Calculated elastic constant C44, elastic constant C11 and shear modulus for crystals that contain silicon

PET-OMAD-S calculations in UPET supply the elastic constant C44, elastic constant C11 and shear modulus for the 14 crystals that contain silicon of this table.

| crystal | C44 (GPa) | C11 (GPa) | shear modulus (GPa) |
|---|---|---|---|
| Si3Ge3N8 (R-3m) | 187.7 | 585.1 | 207.31 |
| Si7SnC8 (R3m) | 123.5 | 425.6 | 152.61 |
| Ta6AlSiC4 (P-6m2) | 169.4 | 339.5 | 117.01 |
| ZrSiO4 (I4_1/a) | 91.4 | 427.6 | 106.78 |
| ZrSiS (P4/nmm) | 78.5 | 240.2 | 84.36 |
| Si2BP (I-42d) | 102.8 | 203.4 | 83.99 |
| CdSiN2 (P3m1) | 49.7 | 232.0 | 67.01 |
| CaCu2Si2 (I4/mmm) | 71.3 | 174.6 | 60.59 |
| Ti3SiGe2 (P6_3/mmc) | 99.5 | 144.2 | 46.97 |
| TaPt6SiGe (P-6) | 74.0 | 287.8 | 46.60 |
| Si5Sn2 (R3m) | 29.4 | 110.3 | 31.74 |
| SrSi2 (CdI2 type) | 46.6 | 117.0 | 31.25 |
| Cu2HgSiSe4 (I-42m) | 32.7 | 87.8 | 22.93 |
| SiSe2 (P4_12_12) | 26.0 | 52.1 | 16.14 |

The highest shear modulus is found for Si3Ge3N8 and the lowest for SiSe2, with 207.31 GPa and 16.14 GPa. The elastic constant C11 and the shear modulus mostly rise together across the table. One exception is TaPt6SiGe. It has a higher elastic constant C11 than Si2BP, 287.8 GPa against 203.4 GPa, but a lower shear modulus, 46.60 GPa against 83.99 GPa. Whether each of these crystals can be made is not settled by such calculations. Some of them exist only on paper.